### Calculated work function, density of states near the Fermi level and maximum atomic spin moment of films that contain manganese

We begin with a table of 6 films that contain manganese. It shows the work function, density of states near the Fermi level and maximum atomic spin moment of each crystal, calculated in GPAW 26.7.0 with local orbitals with PBE.

| crystal | crystal structure | film | work function (eV) | DOS within 0.2 eV of the Fermi level (states/eV per atom) | max. spin moment of an atom (μB) |
|---|---|---|---|---|---|
| MnGaCo2(110) | Heusler | 4.0 Å | 4.334 | 1.258 | 3.59 |
| Mn2As(001) | P4/nmm | 12.6 Å | 3.588 | 1.053 | 3.34 |
| Mn3Sn(0001) | P6_3/mmc | 8.6 Å | 4.369 | 1.080 | 2.91 |
| BaMn2P2(101) | I4/mmm | 3.6 Å | 3.871 | 0.890 | 2.84 |
| MnSi(001) | P2_13 | 4.5 Å | 4.383 | 0.634 | 2.82 |
| MnB2(11-20) | P6/mmm | 7.5 Å | 5.489 | 0.288 | 2.36 |

Broadly speaking, the maximum atomic spin moment increases with the density of states near the Fermi level in this set, so that a higher density of states near the Fermi level generally means a larger maximum atomic spin moment. The tendency does not hold for every pair. Compare Mn3Sn(0001) and Mn2As(001): Mn3Sn(0001) has the higher density of states near the Fermi level (1.080 states/eV per atom against 1.053 states/eV per atom), while its maximum atomic spin moment is smaller (2.91 μB against 3.34 μB). The maximum atomic spin moment ranges from 2.36 μB for MnB2(11-20) to 3.59 μB for MnGaCo2(110).